This table collects the gap between filled and empty levels, change in volume per atom, distance to the site's neighbours and maximum atomic spin moment of 7 manganese-doped crystals that contain nitrogen. The values come from PBEsol calculations carried out in the unnamed code.

```
crystal	crystal structure	defect	gap between filled and empty levels (eV)	change in volume (%)	mean distance to neighbours (Å)	max. spin moment of an atom (μB)
Mg2PN3	Cmc2_1	Mn-doped, cell of 48 atoms	1.72	0.1	2.10	3.933
MgSiN2	Pna2_1	Mn-doped, cell of 32 atoms	1.97	0.0	2.09	3.949
GaN	zinc blende	Mn-doped, cell of 32 atoms	0.00	0.1	1.96	3.172
AlN	zinc blende	Mn-doped, cell of 54 atoms	0.00	0.3	1.95	3.085
Ge3N4	P6_3/m	Mn-doped, cell of 42 atoms	0.03	0.1	1.83	2.258
Si3N4	P6_3/m	Mn-doped, cell of 42 atoms	0.00	1.0	1.83	2.290
Si2N2O	Cmc2_1	Mn-doped, cell of 40 atoms	0.38	0.8	1.82	2.296
```

Where the change in volume per atom is larger, the distance to the site's neighbours is mostly smaller. Compare Mn-doped AlN and Mn-doped Ge3N4. The change in volume per atom is larger for Mn-doped AlN (0.3 %) than for Mn-doped Ge3N4 (0.1 %), while the distance to the site's neighbours is larger for Mn-doped AlN (1.95 Å) than for Mn-doped Ge3N4 (1.83 Å). For the 3 entries that contain silicon, the mean change in volume per atom comes to 0.6 %. For the rest it is 0.1 %.